### A table of calculated lattice parameter c and bulk modulus for crystals of space group P2/m

We calculated the lattice parameter c and bulk modulus of 8 crystals of space group P2/m with LDA, using the unnamed code, and collected the results in the table below.

| crystal | c (Å) | bulk modulus (GPa) |
|---|---|---|
| FeRuS4 | 5.4412 | 186 |
| FeRuSe4 | 5.7790 | 152 |
| FeRuTe4 | 6.2354 | 123 |
| CoNi2RuSi8 | 6.6388 | 178 |
| Si3Ge | 6.6711 | 91 |
| LiAg2 | 6.8385 | 66 |
| GePb3 | 6.8663 | 49 |
| GeSn3 | 7.7064 | 49 |

Along the series FeRuS4 186 GPa, FeRuSe4 152 GPa, FeRuTe4 123 GPa, in which one element was replaced by the next one down its group, the bulk modulus fell at every step. In general, a higher bulk modulus went together with a smaller lattice parameter c, although not in every case. Against this tendency, the bulk modulus of CoNi2RuSi8 (178 GPa) exceeded that of FeRuSe4 (152 GPa), while the lattice parameter c of CoNi2RuSi8, at 6.6388 Å, was larger than that of FeRuSe4, at 5.7790 Å. The 4 crystals that contain ruthenium had a mean bulk modulus of 160 GPa, compared with 64 GPa for the others.